We begin with a table of 13 films that contain lead and their band gap and ionisation energy. The values come from calculations with HSEsol, carried out in VASP. These calculations start from structures that had been relaxed with PBEsol, not with the method used for the values themselves.

\begin{tabular}{lrrrr}
\hline
crystal & crystal structure & film & band gap (eV) & ionisation energy (eV) \\
\hline
Sr3Pb2S5(001) & – & 15 Å, Pb at the surface & 1.9 & 5.0 \\
Pb2TeS(11-20) & R-3m & 4.4 Å & 2.1 & 5.3 \\
SnPbTeSe(11-20) & R3m & 6.6 Å & 0.6 & 4.7 \\
PbTe(001) & rock salt & 16.1 Å & 1.1 & 4.9 \\
Pb5Te4Se(11-20) & R-3m & 9.0 Å & 1.3 & 5.1 \\
Si3PbC4(11-20) & P3m1 & 8.1 Å & 0.8 & 4.7 \\
SnPb2S3(010) & Immm & 8.8 Å & 1.0 & 4.4 \\
Ca6Pb4S5F10(11-20) & – & 10 Å, Pb at the surface & 3.1 & 5.5 \\
Cd3Ge5Pb2N10(11-20) & – & 8 Å, Pb at the surface & 1.4 & 5.4 \\
Pb4TeSe3(100) & C2/m & 21.4 Å & 0.9 & 5.4 \\
Li2MgPb(0001) & P6\_3/mmc & 4.3 Å & 0.7 & 3.1 \\
Pb3Te2Se(10-10) & P-3m1 & 15.5 Å & 0.9 & 4.9 \\
Pb3SeS2(010) & Immm & 12.0 Å & 1.5 & 4.8 \\
\hline
\end{tabular}

The ionisation energy ranges from 3.1 eV for Li2MgPb(0001) to 5.5 eV for Ca6Pb4S5F10(11-20). If we compare the band gap with the ionisation energy, we see a general tendency for a larger band gap to come with a higher ionisation energy. We should not read too much into this tendency. For Pb3SeS2(010) the band gap is 1.5 eV and for Pb4TeSe3(100) it is 0.9 eV, so Pb3SeS2(010) has the larger band gap. Its ionisation energy, however, is lower, at 4.8 eV against 5.4 eV.